The 6 crystals of space group R3m that contain nitrogen in the table below were treated with PBEsol in the unnamed plane-wave code, and their calculated static permittivity, basal-plane lattice thermal conductivity at 300 K, elastic constant C44 and Poisson's ratio are listed.

| crystal | static relative permittivity | basal-plane lattice thermal conductivity at 300 K (W/(m K)) | C44 (GPa) | Poisson's ratio |
|---|---|---|---|---|
| YSc2In2N5 | 46.0 | 10 | 88 | 0.261 |
| Sc2GaIn2N5 | 48.2 | 6 | 91 | 0.276 |
| Sc3GaInN5 | 45.2 | 9 | 92 | 0.273 |
| AlGa4N5 | 10.1 | 137 | 93 | 0.262 |
| Sc2AlIn2N5 | 38.3 | 8 | 100 | 0.260 |
| Sc3AlInN5 | 39.0 | 11 | 115 | 0.245 |

The Poisson's ratio broadly decreases as the elastic constant C44 increases across the table. Sc3GaInN5 and YSc2In2N5 depart from this pattern: with 92 GPa against 88 GPa, Sc3GaInN5 has the higher elastic constant C44, yet its Poisson's ratio of 0.273 is higher than the 0.261 found for YSc2In2N5.

Sc2GaIn2N5 shows the highest Poisson's ratio (0.276) and Sc3AlInN5 the lowest (0.245). Of the crystals in the table, 3 contain gallium. Their mean Poisson's ratio is 0.270, whereas the remaining crystals average 0.255.